### Table of computed Fermi velocity, density of states near the Fermi level, minimum optical phonon frequency and mean nearest-neighbour distance for crystals that contain copper

This table gives calculated values of the Fermi velocity, density of states near the Fermi level, minimum optical phonon frequency and mean nearest-neighbour distance for 9 crystals that contain copper. The calculations used r2SCAN and were carried out in the unnamed code.

```
crystal,structure,mean Fermi velocity (×10⁵ m/s),DOS within 0.2 eV of the Fermi level (states/eV per atom),min. optical phonon at Γ (cm⁻¹),mean nearest-neighbour distance (Å)
CuPtIrRu,P3m1,4.24,1.0,56,2.628
LaInCu2,Heusler,5.87,0.4,79,2.967
CuIr,Pmmn,3.01,1.0,96,2.583
NiCu2Ag,P4/mmm,5.02,0.5,125,2.596
TaAlCu2,P4mm,6.01,0.4,126,2.557
TiNbCu2,Pmmm,3.92,0.9,128,2.651
TaAlCu2,P4/mmm,6.49,0.4,135,2.575
NiCuO2,R-3m,2.57,0.5,148,1.844
CuMo,P4/mmm,5.86,0.7,164,2.569
```

The minimum optical phonon frequency ranges from 56 cm⁻¹ for CuPtIrRu to 164 cm⁻¹ for CuMo. In general, the minimum optical phonon frequency tends to be lower where the mean nearest-neighbour distance is larger. TiNbCu2 and CuIr do not follow the tendency. The mean nearest-neighbour distance is 2.651 Å for TiNbCu2 and 2.583 Å for CuIr, so larger for TiNbCu2, while the minimum optical phonon frequency of TiNbCu2 (128 cm⁻¹) is higher than that of CuIr (96 cm⁻¹). Another exception concerns TaAlCu2 (P4/mmm), whose mean nearest-neighbour distance of 2.575 Å is larger than the 2.557 Å of TaAlCu2 (P4mm), while its minimum optical phonon frequency of 135 cm⁻¹ is nonetheless higher than the 126 cm⁻¹ of TaAlCu2 (P4mm). With mean nearest-neighbour distances of 2.583 Å and 2.569 Å, CuIr and CuMo are nearly alike in this respect. Their minimum optical phonon frequencies, however, are 96 cm⁻¹ and 164 cm⁻¹ respectively.